LDA calculations in GPAW give the effective electron mass and band gap shown below for 7 crystals that contain aluminium. Prior to these runs, each structure was relaxed with PBE. Unlike the other columns, the mean atomic mass follows from the formula alone.

| crystal | mean atomic mass (u) | electron mass (mₑ) | band gap (eV) |
|---|---|---|---|
| Al3SbAs2 (P3m1) | 59 | 0.08 | 0.380 |
| AlGa5P6 (P3m1) | 47 | 0.16 | 1.245 |
| Al2Ga2InP5 (Imm2) | 46 | 0.35 | 1.344 |
| Al2Ga2AsP3 (Cm) | 45 | 0.13 | 1.095 |
| LaYAl2O6 (Imm2) | 38 | 0.81 | 4.070 |
| AlGa2N3 (P3m1) | 35 | 0.20 | 2.320 |
| AlP (R-3m) | 29 | 0.21 | 0.639 |

Values of band gap run from 0.380 eV (Al3SbAs2) up to 4.070 eV (LaYAl2O6). Where the effective electron mass is larger, the band gap is usually larger too. An exception: AlP has the larger effective electron mass (0.21 mₑ against 0.16 mₑ for AlGa5P6) but a smaller band gap (0.639 eV against 1.245 eV). Averaged over the 4 crystals that contain phosphorus, the band gap is 1.081 eV. For the rest it is 2.257 eV.

Band gaps from LDA tend to fall below measured ones.